### Calculated volume per atom and density of crystals of three elements

For 12 crystals of three elements, volume per atom and density were computed with MACE 0.3.16 at the MACE-MPA-0 level and are collected below. Mean atomic mass is derived from composition, not from the calculations.

| crystal | volume per atom (Å³) | mean atomic mass (u) | density (g/cm³) |
|---|---|---|---|
| TaNb5O15 (P1) | 13.53 | 42.16 | 5.18 |
| Nb6HgSn (Pm-3) | 18.90 | 109.59 | 9.63 |
| FeNi2Pt (Pm) | 12.55 | 92.08 | 12.18 |
| NaBiH6 (R-3) | 14.45 | 29.75 | 3.42 |
| Co2RhRu (P4/mmm) | 12.59 | 80.46 | 10.61 |
| Co4SiGe (P-6m2) | 11.25 | 56.07 | 8.28 |
| In4Sb3As (Amm2) | 34.53 | 112.44 | 5.41 |
| WMoC (Pca2_1) | 12.57 | 97.27 | 12.85 |
| Sc3Co2Ge3 (Cmcm) | 16.39 | 58.83 | 5.96 |
| TiWO5 (Amm2) | 13.57 | 44.53 | 5.45 |
| FeNi2Pt (C2/m) | 12.57 | 92.08 | 12.17 |
| Mg4Se3S (Cc) | 26.21 | 45.77 | 2.90 |

A larger volume per atom mostly goes with a lower density, though not in every case. For Nb6HgSn and TaNb5O15, the trend is reversed: 18.90 Å³ against 13.53 Å³ in volume per atom, but 9.63 g/cm³ against 5.18 g/cm³ in density, so the density of Nb6HgSn is higher.

Nb6HgSn is denser than TaNb5O15 despite its larger volume per atom because its atoms are heavier on average, 109.59 u against 42.16 u. Density is mean atomic mass divided by volume per atom, so the heavier atoms account for the difference. An additional deviation involves WMoC and Co4SiGe. Despite a larger volume per atom of 12.57 Å³ against 11.25 Å³ for Co4SiGe, WMoC has a density of 12.85 g/cm³, which is higher than the value of 8.28 g/cm³ for Co4SiGe. Heavier atoms explain why WMoC is denser than Co4SiGe although each atom occupies more volume. Its mean atomic mass is 97.27 u, compared with 56.07 u, and density is mean atomic mass over volume per atom. With 34.53 Å³, the volume per atom of In4Sb3As is the largest in the set. At the other end, Co4SiGe has 11.25 Å³.